## Crystals of space group Pm compared by band gap and effective electron mass

We calculated the band gap and effective electron mass of 8 crystals of space group Pm with PBEsol, running the calculations in VASP. The table gathers the results. The structures used here were relaxed beforehand with PBE, another method. Note the difference in origin: the mean atomic mass follows from the formula, not from the calculations.

| crystal | band gap (eV) | mean atomic mass (u) | electron mass (mₑ) |
|---|---|---|---|
| YAl2InN4 | 1.0 | 39.21 | 0.20 |
| HfGe5N8 | 1.5 | 46.69 | 0.25 |
| ScAl2InN4 | 2.1 | 33.72 | 0.25 |
| Al2InBN4 | 2.0 | 29.45 | 0.27 |
| CsSrI2Cl | 3.8 | 101.96 | 0.34 |
| Be2Al3GaO8 | 3.7 | 21.19 | 0.43 |
| Y2SiGeO7 | 4.1 | 35.50 | 0.49 |
| TaNb3O10 | 2.5 | 44.26 | 1.12 |

Of all the crystals listed, Y2SiGeO7 has the largest band gap and YAl2InN4 the smallest band gap, with 4.1 eV and 1.0 eV. There is a tendency here, though not a strict law. A larger band gap generally goes with a larger effective electron mass. Not every pair follows this rule. CsSrI2Cl has a larger band gap than TaNb3O10 (3.8 eV against 2.5 eV), yet its effective electron mass is smaller: 0.34 mₑ against 1.12 mₑ. The 4 crystals that contain nitrogen have a mean band gap of 1.6 eV. For the others the mean is 3.5 eV.